### Density of states near the Fermi level and volume per atom of crystals that contain platinum

SIESTA calculations at the WC level gave the density of states near the Fermi level and volume per atom of 9 crystals that contain platinum shown in the table. The mean atomic mass is not a result of the calculations. It follows directly from the chemical formula.

| crystal | structure | DOS within 0.2 eV of the Fermi level (states/eV per atom) | volume per atom (Å³) | mean atomic mass (u) |
|---|---|---|---|---|
| Al2Pt | antifluorite | 0.39 | 17.500 | 83.01 |
| PtSO | P4/nmm | 0.51 | 12.553 | 81.05 |
| LiPt | CsCl type | 0.35 | 12.405 | 101.01 |
| CuAgPtSn | F-43m | 0.33 | 16.154 | 121.30 |
| YGaPt | P-62m | 0.67 | 19.243 | 117.90 |
| Cu4Pt | R-3m | 0.33 | 12.341 | 89.85 |
| PtRu4 | I4/mmm | 0.95 | 13.900 | 119.87 |
| YMgPt | P-62m | 0.76 | 20.848 | 102.76 |
| Cu5Pt | C2/m | 0.31 | 12.075 | 85.47 |

Crystals with a higher density of states near the Fermi level mostly also have a larger volume per atom. This does not hold for PtSO and CuAgPtSn: PtSO has the higher density of states near the Fermi level of the two, 0.51 states/eV per atom compared with 0.33 states/eV per atom, while its volume per atom of 12.553 Å³ is smaller than the 16.154 Å³ of CuAgPtSn. Of all crystals in the table, YMgPt has the largest volume per atom, at 20.848 Å³. Cu5Pt has the smallest, at 12.075 Å³.